**Calculated band gap and effective electron mass of crystals that contain scandium**

The table lists the band gap and effective electron mass of 9 crystals that contain scandium, calculated with MS2 in VASP. The calculations used crystal structures relaxed with PBE. The column of mean atomic mass is derived from the formula of each crystal rather than calculated.

| crystal | structure | band gap (eV) | mean atomic mass (u) | electron mass (mₑ) |
|---|---|---|---|---|
| GdScO3 | Pnma | 4.0 | 50.0 | 3.178 |
| La2YScO6 | Pm | 3.6 | 50.8 | 0.650 |
| ScAlO3 | I4/mcm | 3.1 | 24.0 | 1.206 |
| La2ScAlO6 | P4/mmm | 3.1 | 44.6 | 0.560 |
| Sc2AlBiO6 | R3 | 2.6 | 42.2 | 0.871 |
| NaScTeS | R3m | 0.9 | 56.9 | 0.659 |
| ScGaInN3 | P3m1 | 0.9 | 45.3 | 0.132 |
| ScInN2 | P3m1 | 0.8 | 46.9 | 0.197 |
| ScAlIn2N4 | P4mm | 0.6 | 44.7 | 0.135 |

Of all crystals in the table, GdScO3 has the largest band gap, at 4.0 eV. ScAlIn2N4 has the smallest, at 0.6 eV. The effective electron mass and the band gap tend to increase together: crystals with a larger effective electron mass mostly have a larger band gap.

One exception is Sc2AlBiO6. Its effective electron mass is larger than that of La2YScO6 (0.871 mₑ against 0.650 mₑ), but its band gap, 2.6 eV, is smaller than that of La2YScO6, 3.6 eV. Separating the 5 crystals that contain oxygen from the others gives mean band gaps of 3.3 eV and 0.8 eV, respectively. For La2YScO6 and NaScTeS, the effective electron mass is nearly the same (0.650 mₑ, 0.659 mₑ), whereas the band gap is 3.6 eV for La2YScO6 and 0.9 eV for NaScTeS.

It should be kept in mind that these calculations do not establish whether each crystal can be made, and some are known only on paper.